Calculations with optB88-vdW in CP2K give the mean nearest-neighbour distance and density of the 10 crystals that contain nitrogen shown in the table. Note on the columns: the mean atomic mass is obtained from the formula, not from the calculations.

```
crystal,structure,mean nearest-neighbour distance (Å),mean atomic mass (u),density (g/cm³)
AlBN2,R3m,1.652,16.45,3.28
Sc3AlN4,C2/m,2.172,27.23,4.21
ZrTi3N4,R-3m,2.157,36.36,5.88
HfTi3N4,R-3m,2.156,47.26,7.74
HfTi2N3,P-3m1,2.164,52.71,8.50
MoN,WC type,2.197,54.98,8.84
InN,zinc blende,2.197,64.41,6.56
HfMoN2,P-6m2,2.208,75.61,11.56
Lu2YN3,Immm,2.378,80.14,9.63
Pt2NCl,P-4m2,2.162,109.90,11.51
```

The density is highest for HfMoN2 and lowest for AlBN2, at 11.56 g/cm³ and 3.28 g/cm³ respectively. A higher mean atomic mass mostly goes with a higher density in this table. An exception: InN has a higher mean atomic mass than HfTi2N3 (64.41 u and 52.71 u), but the density of InN, 6.56 g/cm³, is lower than that of HfTi2N3, 8.50 g/cm³. InN is less dense than HfTi2N3 even though its atoms are heavier. The reason is the volume per atom, 16.3 Å³ for InN and 10.3 Å³ for HfTi2N3. Since density is mass over volume per atom, the larger volume decides the comparison.